# A table of mean nearest-neighbour distance, ionisation energy, surface energy and minimum direct gap for films that contain carbon

Below are the mean nearest-neighbour distance, ionisation energy, surface energy and minimum direct gap of 11 films that contain carbon, obtained from r2SCAN calculations in VASP.

| crystal | crystal structure | film | mean nearest-neighbour distance (Å) | ionisation energy (eV) | surface energy (J/m²) | minimum direct gap (eV) |
|---|---|---|---|---|---|---|
| Ag2CO3(001) | P2_1/m | 4.9 Å | 1.56 | 5.918 | 0.50 | 2.21 |
| LiBC(11-20) | P6_3/mmc | 8.2 Å | 1.74 | 4.626 | 2.88 | 1.53 |
| Al4CO4(010) | Cmc2_1 | 8.6 Å | 1.76 | 5.711 | 2.75 | 0.86 |
| K4HfCS6(010) | Imm2 | 5.7 Å | 2.38 | 4.160 | 0.28 | 2.26 |
| HfSi2C3(110) | Cmc2_1 | 14.9 Å | 1.90 | 3.788 | 2.27 | 0.67 |
| HfSiC2(11-20) | R3m | 6.6 Å | 1.91 | 3.852 | 1.69 | 1.11 |
| LiC(100) | Immm | 7.3 Å | 1.71 | 6.234 | 0.57 | 4.03 |
| BaMgC2O6(11-20) | R-3m | 10.1 Å | 1.50 | 6.877 | 0.91 | 4.50 |
| Si6GeC(010) | Cm | 3.7 Å | 2.05 | 5.219 | 1.02 | 0.98 |
| MgC2(001) | I4/mmm | 14.1 Å | 1.57 | 7.010 | 1.09 | 2.73 |
| CsCSN(100) | Pnma | 8.2 Å | 1.79 | 5.679 | 0.13 | 4.84 |

Ordered by ionisation energy, the crystals fall roughly into the reverse order of mean nearest-neighbour distance. K4HfCS6(010) is an exception: its ionisation energy is higher than that of HfSi2C3(110) (4.160 eV against 3.788 eV), yet its mean nearest-neighbour distance is larger (2.38 Å against 1.90 Å). At the top of the ionisation energy scale stands MgC2(001) with 7.010 eV, at the bottom HfSi2C3(110) with 3.788 eV.